The 16 crystals of four elements in the table below were treated with rigid-ion Morse in LAMMPS 22 Jul 2025, and their calculated elastic constant C12 and mean nearest-neighbour distance are listed. It should be borne in mind that the mean atomic mass is determined by the formula and not by the calculations.

```
crystal      structure  mean atomic mass (u)  C12 (GPa)  mean nearest-neighbour distance (Å)
MgAl4CoO8        F-43m                 22.80      179.4                                 1.92
LiAlSn2O6           R3                 36.73      118.5                                 1.97
BaTiFe2O6           R3                 39.29      113.5                                 1.99
Mg4TiSiO8         P3m1                 21.51       82.2                                 1.80
SrZrAl2O6       P4/mmm                 32.88      212.3                                 1.99
MgTi2CoO6           R3                 27.50      125.8                                 1.93
MgZnGe2O6           R3                 33.09      147.9                                 1.88
Sc4Zr2TiO12        R-3                 31.69      160.5                                 2.06
Sc2CoSnO6        P-6m2                 36.35      317.3                                 2.00
SrTiFe2O6           R3                 34.32      130.4                                 1.97
MgTi2NiO6           R3                 27.47      131.1                                 1.93
Ba2CaSn3O9       P-3m1                 54.32       94.2                                 2.21
Zn2GeSnO6           R3                 41.81      133.1                                 1.94
Ca2ZrSnO6       P4/mmm                 38.61      148.4                                 2.19
TiSi2SnO8        P-4m2                 29.23       62.3                                 1.65
SrAl2SnO6       P4/mmm                 35.63      206.4                                 2.01
```

Of the crystals considered, Ba2CaSn3O9 has the largest mean nearest-neighbour distance, at 2.21 Å, whereas TiSi2SnO8, at 1.65 Å, has the smallest. Crystals with a larger mean nearest-neighbour distance generally have a higher mean atomic mass as well. Sc4Zr2TiO12 and Zn2GeSnO6 depart from this pattern: with 2.06 Å against 1.94 Å, Sc4Zr2TiO12 has the larger mean nearest-neighbour distance, yet its mean atomic mass of 31.69 u is lower than the 41.81 u found for Zn2GeSnO6. MgTi2CoO6 and Zn2GeSnO6 are almost indistinguishable in mean nearest-neighbour distance (1.93 Å against 1.94 Å), yet their mean atomic mass differs substantially, being 27.50 u for MgTi2CoO6 and 41.81 u for Zn2GeSnO6. These calculations cannot establish whether every crystal considered here can actually be synthesised. Some are known only as hypothetical structures.